The table below holds the longitudinal speed of sound, minimum optical phonon frequency and bulk modulus of 14 crystals of two elements. All values were calculated with EAM in LAMMPS 22 Jul 2025.

| crystal | longitudinal speed of sound (km/s) | min. optical phonon at Γ (cm⁻¹) | bulk modulus (GPa) |
|---|---|---|---|
| CoW7 (Im-3m) | 5.035 | 108 | 269 |
| ZrTa (R-3m) | 3.624 | 62 | 111 |
| FePt3 (Cu3Au type) | 4.456 | 105 | 275 |
| TaW2 (I4/mmm) | 4.787 | 145 | 263 |
| Fe4Co3 (R-3m) | 4.741 | 43 | 136 |
| Au7Pd (Fm-3m) | 3.382 | 52 | 171 |
| Al5Ag (P2/m) | 5.608 | 80 | 91 |
| NiCu4 (C2/m) | 4.991 | 126 | 147 |
| Ta8Pt (I4/mmm) | 4.035 | 61 | 191 |
| FePd (P-3m1) | 4.582 | 67 | 148 |
| CoCu3 (Pmmm) | 4.794 | 113 | 131 |
| TaW4 (Fmmm) | 4.955 | 69 | 283 |
| Ni3Pd (P-6m2) | 4.710 | 67 | 141 |
| W5Mo3 (P2) | 5.575 | 97 | 298 |

The bulk modulus of W5Mo3, 298 GPa, is the highest in the table, and that of Al5Ag, 91 GPa, is the lowest. No clear relation between bulk modulus and minimum optical phonon frequency emerges from the table. Nearly equal in bulk modulus (147 GPa and 148 GPa), NiCu4 and FePd differ clearly in minimum optical phonon frequency (126 cm⁻¹ and 67 cm⁻¹). The 4 crystals that contain tungsten have a mean bulk modulus of 278 GPa, the others one of 154 GPa.